### Data: mean nearest-neighbour distance and density of crystals of space group Cmmm

The following 8 crystals of space group Cmmm are listed with their mean nearest-neighbour distance and density, as calculated in UPET 0.3.1 with PET-OMAD-S+D3(BJ). Mean atomic mass is fixed by the formula and is not a calculated quantity.

```
crystal,mean nearest-neighbour distance (Å),density (g/cm³),mean atomic mass (u)
HfI2F2,2.310,5.3,94.06
YSc2InN4,2.282,6.0,43.71
YSc2GaN4,2.200,5.6,38.07
YSc2AlN4,2.175,5.0,32.73
Mg3ZnO4,2.088,4.5,25.29
HfSnO4,2.062,8.2,60.20
TiSnF8,1.872,4.2,31.86
SnSiO4,1.830,5.9,35.13
```

Density ranges from 4.2 g/cm³ for TiSnF8 to 8.2 g/cm³ for HfSnO4. Mean atomic mass and density tend to rise together: where mean atomic mass is higher, density is mostly higher. Against the tendency: mean atomic mass 94.06 u for HfI2F2 and 43.71 u for YSc2InN4, density 5.3 g/cm³ and 6.0 g/cm³. The density of HfI2F2 is thus lower despite its higher mean atomic mass. HfI2F2 has heavier atoms than YSc2InN4 yet the lower density. With density equal to mean atomic mass over volume per atom, the explanation is the space each atom of HfI2F2 occupies, 29.34 Å³ against 12.03 Å³. With only one element changing down its group, the density grows at each step (YSc2AlN4 5.0 g/cm³, YSc2GaN4 5.6 g/cm³, YSc2InN4 6.0 g/cm³).